Table of distance to the site's neighbours and maximum atomic spin moment for point defects in crystals that contain oxygen

The table below lists distance to the site's neighbours and maximum atomic spin moment for 15 point defects in crystals that contain oxygen. All values were calculated at the PBE level with Quantum ESPRESSO.

\begin{tabular}{lrrrr}
\hline
crystal & crystal structure & defect & mean distance to neighbours (Å) & max. spin moment of an atom (μB) \\
\hline
Mg2GeSnO6 & R3 & Al-doped, cell of 40 atoms & 1.9555 & 0.097 \\
TiSiO4 & C2 & 4.17\% F & 1.7744 & 0.115 \\
ScAlO3 & R3c & 25\% Pb & 2.3553 & 0.147 \\
HfSi2SnO8 & I-4m2 & 25\% B & 1.4959 & 0.166 \\
LiCoO2 & R-3m & P-doped, cell of 28 atoms & 2.2331 & 0.182 \\
MgSeO & R3 & N-doped, cell of 24 atoms & 2.0435 & 0.191 \\
CaRh2O4 & spinel & 6.25\% F & 2.4208 & 0.241 \\
WMoO6 & P4mm & 16.7\% N & 1.8129 & 0.421 \\
Na2IrO3 & C2/m & 25\% Bi & 2.2745 & 0.490 \\
LuYSi2O7 & C2 & 14.3\% N & 1.7123 & 0.490 \\
Ca2WMoO8 & C2 & 12.5\% N & 1.8462 & 0.498 \\
HfGeO4 & Cmmm & 6.25\% N & 2.0527 & 0.527 \\
HfO2 & P2\_1/c & N-doped, cell of 24 atoms & 2.1254 & 0.586 \\
Al2O3 & R3m & 16.7\% N, −2\% biaxial strain in the (0001) plane & 2.0623 & 0.702 \\
LiNiO2 & I4\_1/amd & 25\% Ge & 1.9350 & 1.355 \\
\hline
\end{tabular}

The maximum atomic spin moment and the distance to the site's neighbours show no consistent trend with respect to each other here. In this table the maximum atomic spin moment is largest for LiNiO2 with 25% Ge and smallest for Al-doped Mg2GeSnO6, with values of 1.355 μB and 0.097 μB.